### Calculated distance to the site's neighbours and change in volume per atom of point defects in crystals that contain platinum

In this example we computed the distance to the site's neighbours and change in volume per atom of 15 point defects in crystals that contain platinum. Every calculation used SevenNet-0 and was run in SevenNet.

```
crystal	crystal structure	defect	mean distance to neighbours (Å)	change in volume (%)
CaPtB2O6	R-3	25% Si	1.6247	2.901
CoPtSi4	P4/mmm	Fe-doped, cell of 24 atoms	2.3525	0.129
Al6Cu2Pt	P-3m1	4.17% Si	2.4723	-0.711
Co13Pt3	P-6m2	Fe-doped, cell of 48 atoms	2.5304	-1.129
Fe3Co5Pt2	P4/mmm	Ir-doped, cell of 40 atoms	2.5339	3.155
Pt2Si3	P6_3/mmc	Pd-doped, cell of 30 atoms	2.5924	0.834
Ni3Pt	Cu3Au type	25% Ag	2.5955	0.184
MgPt5P	P4/mmm	Sb-doped, cell of 28 atoms	2.6190	3.346
Co2Pt	CdI2 type	11.1% Cu	2.6242	-1.164
CoNiPt	P3m1	11.1% Pd	2.6532	1.109
FeNiPt2	P4/mmm	25% Al	2.7102	4.045
PtRh	R-3m	6.25% Ni	2.7126	-1.017
TiPt3	P6_3/mmc	V-doped, cell of 32 atoms	2.7832	-0.188
PtSi	Pnma	12.5% Zr	2.8660	3.505
PdPt3Si3Ge	Pm	Sb-doped, cell of 32 atoms	2.8666	2.076
```

Sorting the crystals by distance to the site's neighbours did not put the change in volume per atom in any clear order. Ni3Pt with 25% Ag and Sb-doped MgPt5P had nearly the same distance to the site's neighbours (2.5955 Å and 2.6190 Å), but their change in volume per atom differed clearly: 0.184 % against 3.346 %. The change in volume per atom was largest for FeNiPt2 with 25% Al at 4.045 % and smallest for Co2Pt with 11.1% Cu at -1.164 %.